## Calculated net spin moment per atom and band gap of crystals that contain tantalum

For 7 crystals that contain tantalum, the net spin moment per atom and band gap were calculated with HSE06 in VASP and are given in the table. The geometries come from a prior relaxation with r2SCAN. Unlike the other columns, the mean atomic mass needs no calculation beyond the formula.

| crystal | structure | net moment per atom (μB) | mean atomic mass (u) | band gap (eV) |
|---|---|---|---|---|
| TaCrN2 | P3m1 | 0.416 | 65 | 0.000 |
| Ba4TiTa2FeO12 | I4/mmm | 0.200 | 60 | 0.000 |
| TaFeO4 | P2/c | 0.833 | 50 | 3.296 |
| Ta2CuO6 | P4_2/mnm | 0.111 | 58 | 2.910 |
| TaFeO4 | Cmm2 | 0.833 | 50 | 2.838 |
| Ta2NiO6 | Cmmm | 0.222 | 57 | 2.980 |
| Hf2TaVO8 | Cmm2 | 0.167 | 60 | 2.836 |

Mean atomic mass and band gap tend to move in opposite directions in this table. Compare Ta2NiO6 with TaFeO4 (Cmm2): mean atomic mass 57 u against 50 u, band gap 2.980 eV against 2.838 eV. The mean atomic mass of Ta2NiO6 is higher, yet its band gap is larger.